## Overview of point defects in crystals that contain arsenic with calculated distance to the site's neighbours and change in volume per atom

This table gives calculated values, not measured ones: the distance to the site's neighbours and change in volume per atom of 7 point defects in crystals that contain arsenic, obtained with PBEsol in Quantum ESPRESSO.

```
crystal       crystal structure                                         defect  mean distance to neighbours (Å)  change in volume (%)
PtAs2                      Pa-3                                        12.5% S                             2.47                  −0.3
Ca2AuAs                    Immm  25% Na, −3% biaxial strain in the (110) plane                             3.24                  −1.6
Zr2NiAs2               P6_3/mmc                                       8.33% Sc                             2.80                   0.0
AlGa2InAs2N2               Pmm2                                         25% Hg                             2.30                   3.3
K3As                   P6_3/mmc                                       5.56% Ca                             3.54                  −0.2
AlGaInAs3                  P3m1                     Si-doped, cell of 24 atoms                             2.43                   0.2
Al2GaAs2P                  P3m1                     Ge-doped, cell of 24 atoms                             2.45                   0.3
```

A larger change in volume per atom tends to go with a smaller distance to the site's neighbours in this table. The tendency does not hold between Zr2NiAs2 with 8.33% Sc and PtAs2 with 12.5% S: the change in volume per atom is 0.0 % for Zr2NiAs2 with 8.33% Sc and −0.3 % for PtAs2 with 12.5% S, but the distance to the site's neighbours is 2.80 Å for Zr2NiAs2 with 8.33% Sc and 2.47 Å for PtAs2 with 12.5% S, so Zr2NiAs2 with 8.33% Sc has the larger distance to the site's neighbours. Ca2AuAs with 25% Na marks the lower end of the change in volume per atom values with −1.6 %, and AlGa2InAs2N2 with 25% Hg the upper end with 3.3 %.